Calculated values of band gaps are reported here for 6 crystals that contain oxygen. They were obtained with Elk at the PBEsol+SOC level. The structures employed here were taken from earlier relaxations performed with PBE. Unlike the other columns, the mean atomic mass is obtained from the formula alone and not from the calculations.

| crystal | structure | band gap (eV) | mean atomic mass (u) |
|---|---|---|---|
| MgO | rock salt | 4.39 | 20.15 |
| CaO | rock salt | 3.55 | 28.04 |
| BaO | rock salt | 1.95 | 76.66 |
| WO3 | ReO3 type | 0.34 | 57.96 |
| CdO | rock salt | 0.00 | 64.20 |
| YbO | rock salt | 0.00 | 94.52 |

The band gap and the mean atomic mass are inversely correlated in this set: a larger band gap is mostly accompanied by a lower mean atomic mass. BaO and WO3 depart from this trend: BaO has the larger band gap (1.95 eV against 0.34 eV), yet its mean atomic mass is higher (76.66 u against 57.96 u).